# Density, mean nearest-neighbour distance, reflectance at 589 nm and refractive index at 193 nm for a set of crystals that contain tantalum

For 6 crystals that contain tantalum we computed the density, mean nearest-neighbour distance, reflectance at 589 nm and refractive index at 193 nm at the HSE06 level in VASP 6.6.1. The results are given in the following table.

| crystal | density (g/cm³) | mean nearest-neighbour distance (Å) | reflectance at 589 nm (%) | refractive index at 193 nm |
|---|---|---|---|---|
| Ta2O5 (C2/m) | 5.8 | 1.870 | 9 | 2.079 |
| Li3TaO4 (I-43m) | 5.9 | 1.966 | 9 | 2.451 |
| K2TaNbO6 (R3m) | 5.8 | 2.086 | 13 | 2.314 |
| Sr2TaAlO6 (Fm-3m) | 6.7 | 2.089 | 11 | 2.971 |
| Sr2TaAlO6 (P4/mmm) | 6.7 | 2.103 | 11 | 2.507 |
| Ba2TaBiO6 (C2/m) | 8.1 | 2.167 | 14 | 2.642 |

- The refractive index at 193 nm is highest for Sr2TaAlO6 (Fm-3m) (2.971) and lowest for Ta2O5 (2.079).
- Broadly speaking, the crystals whose density is higher are also the ones whose refractive index at 193 nm is higher.
- One exception is Ba2TaBiO6 compared with Sr2TaAlO6 (Fm-3m): Ba2TaBiO6 has the higher density of the two (8.1 g/cm³ against 6.7 g/cm³), yet its refractive index at 193 nm is lower (2.642 against 2.971).